For this table we took 12 crystals that contain nickel and ran LDA calculations in Quantum ESPRESSO 7.5 to get their densities of states near the Fermi level. The structures we used had already been relaxed with PBEsol, a different method from the one used here. The mean atomic mass column came from the formulas, not from the calculations.

| crystal | structure | mean atomic mass (u) | DOS within 0.2 eV of the Fermi level (states/eV per atom) |
|---|---|---|---|
| Fe2Co2Ni3Pd | Pmm2 | 64.0 | 0.77 |
| Ni3Sn2IN | R3m | 79.2 | 0.46 |
| NiSi | Pmmn | 43.4 | 0.27 |
| Ti4Co4NiRu | P4/mmm | 58.7 | 0.95 |
| Ti2Al5Ni | P2 | 36.2 | 0.61 |
| TiNi2Cu | Heusler | 57.2 | 0.91 |
| TiNiSi | P-62m | 44.9 | 0.64 |
| Mn2NiPdSb2 | R3m | 86.4 | 0.26 |
| In8CdNi | C222 | 109.0 | 0.43 |
| Ni2SiGe | Pmc2_1 | 54.5 | 0.28 |
| NiPd3Ru2Si3 | Pm | 73.8 | 0.59 |
| Co2NiPt | Cmmm | 92.9 | 1.14 |

The highest density of states near the Fermi level in the table belonged to Co2NiPt (1.14 states/eV per atom), and the lowest density of states near the Fermi level belonged to Mn2NiPdSb2 (0.26 states/eV per atom). We looked for a link between density of states near the Fermi level and mean atomic mass and, for these crystals, did not find a clear one. Among the 3 crystals that contain cobalt, the average density of states near the Fermi level was 0.95 states/eV per atom, against 0.49 states/eV per atom among all the others.